We run HSE06 calculations in the unnamed plane-wave code on 6 crystals that contain bismuth and collect their mean nearest-neighbour distance, formation energy and band gap in the table below.

```
crystal           mean nearest-neighbour distance (Å)  formation energy (eV/atom)  band gap (eV)
ThBi (CsCl type)                                 3.40                     -0.7118            0.0
ThBi (NiAs type)                                 3.26                     -0.7200            0.0
In6Bi2Sb3P (Cm)                                  2.76                     -0.1533            0.0
Li9BiSb2 (Immm)                                  2.83                     -0.6959            1.0
CdBiO3 (R3)                                      2.16                     -0.9556            1.9
Cd2BiSbO6 (R3)                                   2.08                     -1.2124            2.9
```

When the band gap goes up, the mean nearest-neighbour distance mostly goes down. Compare Li9BiSb2 with In6Bi2Sb3P. With 1.0 eV against 0.0 eV, Li9BiSb2 has the larger band gap, yet its mean nearest-neighbour distance of 2.83 Å comes out larger than the 2.76 Å we find for In6Bi2Sb3P. ThBi (CsCl type) has the largest mean nearest-neighbour distance in the table, 3.40 Å, and Cd2BiSbO6 has the smallest, 2.08 Å.